In the table below are the work function and net spin moment per atom of 9 films with (110) faces. These values were not taken from elsewhere but calculated by us with PBEsol in VASP.

| crystal | crystal structure | film | work function (eV) | net moment per atom (μB) |
|---|---|---|---|---|
| TiFeSb(110) | half-Heusler | 8.3 Å | 4.155 | 0.307 |
| CoCu2(110) | C2/m | 4.7 Å | 4.342 | 0.583 |
| MnFe2Ni3(110) | – | 10 Å, Mn at the surface | 4.478 | 1.819 |
| AlFe2Ni3(110) | – | 10 Å, Al at the surface | 4.622 | 0.987 |
| FePd(110) | P4/mmm | 9.4 Å | 4.669 | 1.688 |
| NiPd(110) | – | 8 Å, Ni at the surface | 5.084 | 0.553 |
| Co5W4Si6(110) | – | 9 Å, W at the surface | 5.102 | 0.070 |
| Fe4CoPt5(110) | P4/mmm | 5.7 Å | 5.129 | 1.615 |
| FeB(110) | I4_1/amd | 5.1 Å | 5.319 | 0.727 |

We see no clear relation between the net spin moment per atom and the work function in this table. The largest work function in the table belongs to FeB(110) (5.319 eV), and the smallest to TiFeSb(110) (4.155 eV).